Table 1 lists the band gaps of 12 crystals that contain oxygen, calculated at the MS2 level with VASP. For the geometries, we relied on an earlier relaxation with PBEsol. Unlike the other columns, the mean atomic mass is obtained from the formula rather than from the calculations.

| crystal | mean atomic mass (u) | band gap (eV) |
|---|---|---|
| ZrRuPb2O6 (Amm2) | 70 | 0.000 |
| ZrGePb2O6 (Amm2) | 67 | 2.580 |
| LaTaO4 (P2/c) | 64 | 4.131 |
| InAgO2 (R-3m) | 64 | 0.307 |
| TlTcO4 (I4_1/a) | 61 | 2.233 |
| LaGa2BiO6 (P-3m1) | 58 | 2.311 |
| Y2GaInO6 (P-6m2) | 46 | 2.618 |
| AlGa2InO6 (P-3m1) | 38 | 2.418 |
| Mn4NiCuO8 (F-43m) | 34 | 0.000 |
| VGaO4 (Cmmm) | 31 | 0.709 |
| LiMn4O8 (R-3m) | 27 | 0.000 |
| NiCO3 (R-3c) | 24 | 3.101 |

Within this set, the band gap shows no evident dependence on the mean atomic mass.